The following data cover 7 point defects in crystals that contain germanium. For each crystal they give the maximum gap near the Fermi level, distance to the site's neighbours and change in volume per atom, calculated with rVV10 in the unnamed code.

```
crystal     crystal structure                                              defect  max. gap near the Fermi level (eV)  mean distance to neighbours (Å)  change in volume (%)
GeAs2Te4                 R-3m                                            12.5% Bi                                 0.2                            3.146                 2.493
GeSb2Te4                  R3m                          Lu-doped, cell of 28 atoms                                 0.3                            3.059                 0.138
GeSnO2                 P4/nmm                           F-doped, cell of 32 atoms                                 0.9                            2.312                -0.931
ScGe2SbTe5               P3m1                                              25% Li                                 0.3                            3.004                -1.482
Ge2Sb2Te5               P-3m1                                            7.14% Pb                                 0.3                            3.242                -0.622
Ge2SnPbSe4                 Pm  6.25% Cl, +2.25% biaxial strain in the (001) plane                                 0.6                            2.946                -0.761
GeS                    P2_1/m                                            12.5% Pb                                 0.8                            2.881                 3.203
```

The data show a tendency for the maximum gap near the Fermi level and the distance to the site's neighbours to move in opposite directions. A crystal with a larger maximum gap near the Fermi level mostly has a smaller distance to the site's neighbours. The trend does not hold for Ge2Sb2Te5 with 7.14% Pb relative to GeAs2Te4 with 12.5% Bi. The maximum gap near the Fermi level is larger for Ge2Sb2Te5 with 7.14% Pb (0.3 eV) than for GeAs2Te4 with 12.5% Bi (0.2 eV). The distance to the site's neighbours of Ge2Sb2Te5 with 7.14% Pb (3.242 Å) is nonetheless larger than that of GeAs2Te4 with 12.5% Bi (3.146 Å). The mean maximum gap near the Fermi level is 0.3 eV over the 4 crystals that contain tellurium. Over all other crystals it is 0.8 eV. Across the table, the maximum gap near the Fermi level is largest for F-doped GeSnO2 and smallest for GeAs2Te4 with 12.5% Bi. The two values are 0.9 eV and 0.2 eV.